The table below lists the mean nearest-neighbour distance and minimum direct gap of 8 crystals that contain germanium, calculated with PBEsol in the unnamed plane-wave code. The mean atomic mass is not a result of the calculations. It follows directly from the formula.

| crystal | structure | mean nearest-neighbour distance (Å) | minimum direct gap (eV) | mean atomic mass (u) |
|---|---|---|---|---|
| TiPtGe | half-Heusler | 2.56 | 1.8 | 105.19 |
| Cs2GePbBr6 | Fm-3m | 3.01 | 0.9 | 102.51 |
| Si3Ge5 | P3m1 | 2.40 | 0.2 | 55.93 |
| SiGe | zinc blende | 2.40 | 1.6 | 50.36 |
| Sc2GeSnO7 | Cm | 1.88 | 3.6 | 35.75 |
| MgGePN | P3m1 | 2.02 | 1.8 | 35.48 |
| GeO2 | Pa-3 | 1.92 | 1.1 | 34.88 |
| Si5GeN8 | Pm | 1.74 | 4.1 | 23.22 |

At the top of the range in mean nearest-neighbour distance sits Cs2GePbBr6 with 3.01 Å, and at the bottom Si5GeN8 with 1.74 Å. The mean atomic mass and the mean nearest-neighbour distance broadly follow each other in this table: where one is higher, the other is mostly larger. An example that does not fit is TiPtGe, whose mean atomic mass (105.19 u) is higher than that of Cs2GePbBr6 (102.51 u), although its mean nearest-neighbour distance (2.56 Å) is smaller than that of Cs2GePbBr6 (3.01 Å).